We have now completed LDA calculations in Quantum ESPRESSO for 14 crystals of the CsCl type, and the table below gives the resulting Young's modulus and elastic constant C44 for each of them.

| crystal | Young's modulus (GPa) | C44 (GPa) |
|---|---|---|
| FeSi | 338.1 | 115 |
| VMn | 335.0 | 92 |
| AlCo | 316.1 | 162 |
| TiRu | 307.3 | 94 |
| AlRu | 307.3 | 142 |
| AlRh | 270.0 | 124 |
| AlIr | 269.4 | 141 |
| TiFe | 267.9 | 76 |
| VRu | 241.8 | 110 |
| ScPt | 124.4 | 61 |
| ScCd | 97.5 | 67 |
| LaZn | 71.2 | 41 |
| LaIn | 57.9 | 41 |
| YMg | 57.4 | 42 |

Of all the entries, FeSi shows the highest Young's modulus, namely 338.1 GPa, and YMg the lowest, namely 57.4 GPa. In most cases, the crystals whose elastic constant C44 is higher are also those whose Young's modulus is higher.

Against this trend, AlIr combines a higher elastic constant C44 than VMn (141 GPa versus 92 GPa) with a Young's modulus that is lower (269.4 GPa versus 335.0 GPa). The values AlCo 316.1 GPa, AlRh 270.0 GPa, AlIr 269.4 GPa show the Young's modulus falling with every step down the group of the one element that changes. The 4 crystals that contain aluminium have a mean Young's modulus of 290.7 GPa, against 189.8 GPa for the remaining ones.